**Calculated Debye temperature and estimated Vickers hardness for crystals that contain nitrogen**

This table holds the calculated Debye temperature and estimated Vickers hardness of 17 crystals that contain nitrogen. The calculations were done in UPET at the PET-OMAD-S level. No calculation is involved in the mean atomic mass. It is fixed by the formula.

```
crystal,mean atomic mass (u),elastic Debye temperature (K),estimated Vickers hardness (GPa)
AlIn2As2N (Cm),70,302,5.24
Ga4SbAs2N (Pmm2),71,301,5.30
Sn3N4 (P6_3),59,321,5.33
In4P3N (P-43m),71,308,5.40
Al6AsP2N3 (P31m),28,519,6.95
AlGaAsN (P222_1),46,433,7.86
AlIn6N7 (I-4m2),58,395,8.34
SiGeSnN4 (Cc),39,530,10.91
InAlN2 (Cm),42,522,11.23
AlGa2In2N5 (C222_1),47,499,11.26
AlGaInN3 (Cm),42,546,12.39
Al3Ga3InN7 (Cm),36,622,14.04
SiGe5N8 (I-4),36,647,15.42
Si3N4 (P6_3/m),20,885,16.24
Ge2SnN4 (Imma),46,603,17.09
SiGe3Sn2N8 (R-3m),43,687,20.96
B2PN (Pmn2_1),17,1204,27.55
```

Of all crystals here, AlIn2As2N comes out with the lowest estimated Vickers hardness, 5.24 GPa. At the other end is B2PN, with 27.55 GPa. Crystals with a higher estimated Vickers hardness mostly have a higher Debye temperature as well. This does not hold for AlIn6N7 and Al6AsP2N3. The estimated Vickers hardness of AlIn6N7 is higher (8.34 GPa against 6.95 GPa), but its Debye temperature of 395 K is lower than the 519 K of Al6AsP2N3. Averaged over the 4 crystals that contain arsenic, the estimated Vickers hardness is 6.34 GPa. For the remaining crystals the mean is 13.55 GPa.

Whether all of these crystals can be made is not something these calculations answer. A few of them are known only on paper.